Below are 8 crystals that contain manganese with their maximum atomic spin moments. The values come from r2SCAN calculations run in VASP 6.6.1. Relaxation of the structures was done earlier, using PBE+U. The mean atomic mass is taken from the formula of each crystal. It is not a result of the calculations.

| crystal | max. spin moment of an atom (μB) | mean atomic mass (u) |
|---|---|---|
| RbMnBe3F9 (P-6c2) | 4.65 | 24.17 |
| RbMnFeF6 (C2/c) | 4.57 | 34.47 |
| Ca2MnB2O6 (P2_1/c) | 4.54 | 22.97 |
| Ca5Mn4O9 (Cm) | 4.53 | 31.34 |
| MnCd3FeO5 (Cm) | 4.51 | 52.80 |
| SrMnSnO4 (P2_12_12_1) | 4.48 | 46.47 |
| NaMnTlO3 (Fddd) | 4.44 | 55.05 |
| YMnO3 (P6_3cm) | 3.78 | 38.37 |

RbMnBe3F9 has the largest maximum atomic spin moment in the table, 4.65 μB. The smallest maximum atomic spin moment belongs to YMnO3, at 3.78 μB. In most pairs of crystals, the one with the larger maximum atomic spin moment has the lower mean atomic mass. Not every crystal fits. MnCd3FeO5 has the larger maximum atomic spin moment (4.51 μB, against 3.78 μB for YMnO3) but the higher mean atomic mass (52.80 u, against 38.37 u). With 4.53 μB and 4.51 μB, Ca5Mn4O9 and MnCd3FeO5 have almost equal maximum atomic spin moments. Their mean atomic masses, 31.34 u and 52.80 u, are clearly apart.